For 8 crystals of three elements, the effective hole mass and effective electron mass were calculated with SCAN using VASP, and the results are given below. These calculations start from structures relaxed with another method, PBE. The column for mean atomic mass is derived from the formula alone.

| crystal | structure | mean atomic mass (u) | hole mass (mₑ) | electron mass (mₑ) |
|---|---|---|---|---|
| Li6CoO4 | P4_2/nmc | 14.96 | 3.734 | 2.57 |
| Si4SnC5 | P3m1 | 29.11 | 0.586 | 0.34 |
| MgGeN2 | R-3m | 31.24 | 0.679 | 0.40 |
| Al2AsP | R3m | 39.96 | 0.296 | 0.33 |
| HfSn3O8 | P2/m | 55.22 | 1.579 | 0.25 |
| Al4SbAs3 | P-43m | 56.81 | 0.219 | 0.17 |
| TaNbN2 | Imm2 | 75.47 | 0.179 | 0.48 |
| Zr2Pb3O7 | I4/mmm | 76.34 | 0.577 | 0.43 |

Where the mean atomic mass is higher, the effective hole mass is usually smaller. Against this tendency, HfSn3O8 combines a higher mean atomic mass than Si4SnC5 (55.22 u against 29.11 u) with an effective hole mass that is larger (1.579 mₑ against 0.586 mₑ). The 3 crystals that contain oxygen have a mean effective hole mass of 1.963 mₑ, the others a mean of 0.392 mₑ.